Films with (110) faces: minimum direct gap, ionisation energy and electron affinity

The table lists the minimum direct gap, ionisation energy and electron affinity of 14 films with (110) faces, calculated with HSE03 in VASP. Structure relaxation was done separately, with r2SCAN, before these calculations.

```
crystal        crystal structure    film  minimum direct gap (eV)  ionisation energy (eV)  electron affinity (eV)
TlPbI3(110)                 Cmcm  13.1 Å                     2.88                    6.38                   3.500
Ga3AsN2(110)              Cmc2_1  10.3 Å                     2.18                    5.77                   3.871
BSb(110)             zinc blende   3.7 Å                     2.18                    5.24                   3.908
AlP(110)             zinc blende  17.4 Å                     2.10                    6.06                   4.356
BAs(110)             zinc blende  15.2 Å                     2.03                    5.42                   4.585
GaCuTe2(110)               I-42d   8.5 Å                     1.71                    5.20                   3.670
ZrSnS4(110)                 Imma   7.7 Å                     1.57                    6.65                   5.113
CuInS2(110)                I-42d   9.7 Å                     1.50                    5.69                   4.194
ZnO(110)               rock salt   6.0 Å                     1.30                    6.01                   4.704
InSb(110)            zinc blende   9.2 Å                     1.23                    4.84                   3.647
ZnSnSb2(110)               I-42d   4.5 Å                     1.19                    5.09                   4.202
ZrCoBi(110)         half-Heusler   4.4 Å                     0.78                    4.04                   3.486
Sn4PbSe5(110)             I4/mmm   9.0 Å                     0.61                    4.24                   3.651
Si2GeC(110)                I-42d   8.8 Å                     0.56                    4.94                   4.695
```

TlPbI3(110) marks the upper end of the minimum direct gap range with 2.88 eV, and Si2GeC(110) the lower end with 0.56 eV. Where the minimum direct gap is larger, the ionisation energy is usually higher too. Compare BSb(110) and ZrSnS4(110): minimum direct gap 2.18 eV and 1.57 eV, ionisation energy 5.24 eV and 6.65 eV. Despite the larger minimum direct gap, BSb(110) has the lower ionisation energy.